# Lattice parameters a across crystals with the zinc-blende structure

For 11 crystals with the zinc-blende structure I calculated the lattice parameters a with HF, using VASP, and collected the results in the table below. The mean atomic mass isn't a calculated result. It follows directly from the chemical formula.

\begin{tabular}{lrr}
\hline
crystal & mean atomic mass (u) & a (Å) \\
\hline
HgTe & 164.09 & 6.65 \\
NiO & 37.35 & 4.45 \\
BN & 12.41 & 3.60 \\
MgS & 28.18 & 5.72 \\
HgS & 116.33 & 6.06 \\
CdS & 72.23 & 6.03 \\
GaP & 50.35 & 5.54 \\
InP & 72.90 & 5.97 \\
BP & 20.89 & 4.57 \\
ZnS & 48.72 & 5.58 \\
MgO & 20.15 & 4.55 \\
\hline
\end{tabular}

If you sort by lattice parameter a, HgTe comes out on top with 6.65 Å and BN at the bottom with 3.60 Å. Lattice parameter a and mean atomic mass broadly move in the same direction in this set: a larger lattice parameter a tends to come with a higher mean atomic mass. MgS and GaP go against the trend. The lattice parameter a is larger for MgS (5.72 Å versus 5.54 Å), but the mean atomic mass of MgS (28.18 u) is lower than that of GaP (50.35 u).